Band gap, maximum zone-centre phonon frequency without LO shift and minimum optical phonon frequency, crystals that contain antimony

The table below holds band gap, maximum zone-centre phonon frequency without LO shift and minimum optical phonon frequency for 8 crystals that contain antimony. All values were calculated with rev-vdW-DF2 using CP2K 2026.2.

| crystal | band gap (eV) | max. phonon at Γ, no LO shift (cm⁻¹) | min. optical phonon at Γ (cm⁻¹) |
|---|---|---|---|
| Ga2InSb3 (Imm2) | 0.0 | 201 | -28.84 |
| GaIn3Sb4 (Amm2) | 0.0 | 248 | -105.87 |
| TiCoSb (half-Heusler) | 1.1 | 253 | 229.89 |
| B2SbP (R3m) | 0.4 | 746 | 149.92 |
| Al3InSbP3 (Pmm2) | 0.9 | 415 | 65.15 |
| Sb2Te2S (R3m) | 0.2 | 197 | 47.43 |
| ScSbTeSe2 (R3m) | 0.5 | 247 | 49.77 |
| KSnSb (P6_3mc) | 0.3 | 169 | 33.36 |

In most rows a larger band gap goes with a higher minimum optical phonon frequency. Al3InSbP3 and B2SbP go against the trend. Band gap: 0.9 eV and 0.4 eV. Minimum optical phonon frequency: 65.15 cm⁻¹ and 149.92 cm⁻¹, so the minimum optical phonon frequency of Al3InSbP3 is lower.

In the table below, a negative phonon frequency stands for an imaginary one. Where such a value appears, the structure is not stable as given.